**Computed lattice parameter a, minimum optical phonon frequency and density of crystals of space group I4/mmm**

Listed here are 8 crystals of space group I4/mmm with their lattice parameter a, minimum optical phonon frequency and density. These are calculated values, obtained with RPBE in SIESTA, not measurements.

| crystal | a (Å) | min. optical phonon at Γ (cm⁻¹) | density (g/cm³) |
|---|---|---|---|
| SrAl4 | 4.4849 | 57.5 | 2.859 |
| Al2Co | 3.0656 | 231.4 | 4.807 |
| Pt3W | 3.9333 | 91.0 | 20.338 |
| ZrH2 | 3.5534 | 988.0 | 5.509 |
| BaAl4 | 4.6011 | 75.6 | 3.392 |
| LaAl4 | 4.3641 | 105.1 | 3.800 |
| SrNi2As2 | 4.2124 | -63.1 | 6.084 |
| LiHf2 | 3.2090 | 126.0 | 9.352 |

Of the crystals listed, ZrH2 has the highest minimum optical phonon frequency, at 988.0 cm⁻¹, and SrNi2As2 has the lowest minimum optical phonon frequency, at -63.1 cm⁻¹. Broadly, the lattice parameter a moves against the minimum optical phonon frequency: a higher minimum optical phonon frequency mostly goes with a smaller lattice parameter a. One exception is BaAl4. Its minimum optical phonon frequency is higher than that of SrNi2As2 (75.6 cm⁻¹ against -63.1 cm⁻¹), yet its lattice parameter a is larger (4.6011 Å against 4.2124 Å). The frequencies in this table follow the common convention that imaginary values are printed with a minus sign. Whenever one appears, the structure it belongs to is not stable in this form.